# Crystals that contain germanium: mean nearest-neighbour distance, band gap and density

For 17 crystals that contain germanium, the mean nearest-neighbour distance, band gap and density were calculated with Quantum ESPRESSO 7.5 at the LDA level and are given in the table.

```
crystal       structure  mean nearest-neighbour distance (Å)  band gap (eV)  density (g/cm³)
Tl3Ge          P6_3/mmc                                3.219           0.00           11.396
TaNbGe             P3m1                                2.598           0.00           11.056
ZrCo6Si2Ge4       P-6m2                                2.377           0.00            8.370
NbCrGe             P3m1                                2.498           0.00            8.034
Ni2SiGe3          Pn-3m                                2.405           0.00            7.042
GeC           rock salt                                2.155           0.00            7.019
SiGeSn2O8           I-4                                1.774           1.88            6.573
GeSe          rock salt                                2.756           0.00            6.015
SiGe3C4           P-43m                                1.913           1.72            5.436
Ge3N4            P6_3/m                                1.824           2.37            5.364
Zr2SiGeO8         I-4m2                                1.751           4.77            5.137
MgGeN2            I-42d                                1.910           2.83            4.520
Si3GeC4           P-43m                                1.887           1.58            4.061
MgGeAsP      I2_12_12_1                                2.395           1.16            3.724
Al4GeC2             R3m                                2.102           0.00            3.462
Li8GeO6          P6_3cm                                1.854           3.85            2.811
SiGeO4             Pmma                                1.634           4.14            2.459
```

- For most crystals in the table, a larger band gap corresponds to a smaller mean nearest-neighbour distance.
- The trend is broken by MgGeAsP and Al4GeC2. With 1.16 eV, MgGeAsP has a larger band gap than Al4GeC2 with 0.00 eV, but the mean nearest-neighbour distance of MgGeAsP (2.395 Å) is larger than that of Al4GeC2 (2.102 Å).
- The largest mean nearest-neighbour distance in the table is that of Tl3Ge, 3.219 Å, and the smallest is that of SiGeO4, 1.634 Å.